For 13 films with (100) faces that contain phosphorus, we calculated the ionisation energy, electron affinity and minimum direct gap with HSE06@PBE in GPAW 26.7.0, and the results are gathered in the table below. We take the crystal structures as relaxed earlier with PBE.

```json
[
  {"crystal": "Ga4InP5(100)", "crystal structure": "Imm2", "film": "5.9 Å", "ionisation energy (eV)": 5.8, "electron affinity (eV)": 4.62, "minimum direct gap (eV)": 1.40},
  {"crystal": "GaIn2P3(100)", "crystal structure": "I-4m2", "film": "6.1 Å", "ionisation energy (eV)": 5.6, "electron affinity (eV)": 4.43, "minimum direct gap (eV)": 1.63},
  {"crystal": "In3AsP2(100)", "crystal structure": "I-4m2", "film": "8.5 Å", "ionisation energy (eV)": 5.5, "electron affinity (eV)": 3.86, "minimum direct gap (eV)": 1.59},
  {"crystal": "Al5P4N(100)", "crystal structure": "Imm2", "film": "5.6 Å", "ionisation energy (eV)": 5.9, "electron affinity (eV)": 4.68, "minimum direct gap (eV)": 1.22},
  {"crystal": "GaInAsP(100)", "crystal structure": "Pmn2_1", "film": "6.2 Å", "ionisation energy (eV)": 5.5, "electron affinity (eV)": 4.40, "minimum direct gap (eV)": 1.15},
  {"crystal": "BaZnPF(100)", "crystal structure": "P4/nmm", "film": "4.2 Å", "ionisation energy (eV)": 4.6, "electron affinity (eV)": 2.63, "minimum direct gap (eV)": 1.94},
  {"crystal": "GaPSe4(100)", "crystal structure": "I-4", "film": "12.0 Å", "ionisation energy (eV)": 6.5, "electron affinity (eV)": 4.24, "minimum direct gap (eV)": 2.26},
  {"crystal": "Ga5SbP4(100)", "crystal structure": "Imm2", "film": "6.0 Å", "ionisation energy (eV)": 5.6, "electron affinity (eV)": 4.63, "minimum direct gap (eV)": 1.19},
  {"crystal": "KLi2PS4(100)", "crystal structure": "I-42m", "film": "16.3 Å", "ionisation energy (eV)": 6.5, "electron affinity (eV)": 3.06, "minimum direct gap (eV)": 3.48},
  {"crystal": "Li3PS4(100)", "crystal structure": "I-42m", "film": "5.6 Å", "ionisation energy (eV)": 6.5, "electron affinity (eV)": 2.64, "minimum direct gap (eV)": 3.82},
  {"crystal": "Al3Ga2As3P2(100)", "crystal structure": "Imm2", "film": "6.0 Å", "ionisation energy (eV)": 5.8, "electron affinity (eV)": 4.78, "minimum direct gap (eV)": 1.26},
  {"crystal": "Al6Sb2AsP3(100)", "crystal structure": "C2", "film": "12.3 Å", "ionisation energy (eV)": 5.6, "electron affinity (eV)": 4.09, "minimum direct gap (eV)": 1.52},
  {"crystal": "Al2InAs2P(100)", "crystal structure": "Imm2", "film": "4.1 Å", "ionisation energy (eV)": 6.0, "electron affinity (eV)": 3.39, "minimum direct gap (eV)": 2.66}
]
```

There is a general tendency for the electron affinity to be smaller in crystals whose minimum direct gap is larger. An exception appears with Al3Ga2As3P2(100) and GaInAsP(100). The electron affinity of Al3Ga2As3P2(100) is larger (4.78 eV, against 4.40 eV for GaInAsP(100)), even though Al3Ga2As3P2(100) has the larger minimum direct gap (1.26 eV, against 1.15 eV). We see the same kind of departure when comparing GaIn2P3(100) with Al6Sb2AsP3(100). Here GaIn2P3(100) has the larger minimum direct gap, 1.63 eV as opposed to 1.52 eV, and yet its electron affinity (4.43 eV) is larger than that of Al6Sb2AsP3(100) (4.09 eV). If we separate out the 6 crystals that contain gallium, their minimum direct gap averages 1.48 eV. For the rest, the average is 2.32 eV. Among these crystals, Li3PS4(100) has the largest minimum direct gap, at 3.82 eV, and GaInAsP(100) the smallest minimum direct gap, at 1.15 eV.